### Results for point defects in crystals that contain germanium: change in volume per atom and distance to the site's neighbours

The table below lists the change in volume per atom and distance to the site's neighbours of 12 point defects in crystals that contain germanium, calculated with PBEsol in GPAW.

| crystal | crystal structure | defect | change in volume (%) | mean distance to neighbours (Å) |
|---|---|---|---|---|
| W2Si3Ge | Cmmm | Mo-doped, cell of 24 atoms | −0.08 | 2.61 |
| HfTiSiGe | Pm | 12.5% As | 0.02 | 2.71 |
| Co4Si3Ge | R3 | Fe-doped, cell of 32 atoms | 0.13 | 2.54 |
| GeSn | zinc blende | Sb-doped, cell of 32 atoms | 0.96 | 2.69 |
| Ti5Ge3 | P6_3/mcm | Zr-doped, cell of 32 atoms | 1.05 | 3.05 |
| Si3GeSnC3 | Cm | 8.33% P | 1.46 | 2.26 |
| NbMoGe4 | Pmc2_1 | 6.25% Sn | 1.70 | 2.87 |
| Si3Ge5 | Cm | 8.33% Sb | 2.17 | 2.61 |
| GeO2 | rutile | 6.25% In | 2.42 | 2.08 |
| Co8Si7Ge | R3 | Au-doped, cell of 32 atoms | 2.81 | 2.63 |
| Ge | Ia-3 | 6.25% Sb | 3.57 | 2.69 |
| SiGe | P-6m2 | 25% In | 6.50 | 2.63 |

Sorting the crystals by change in volume per atom does not bring out any consistent trend in the distance to the site's neighbours. No crystal in the table exceeds the distance to the site's neighbours of Zr-doped Ti5Ge3, which is 3.05 Å, and none falls below that of GeO2 with 6.25% In, which is 2.08 Å.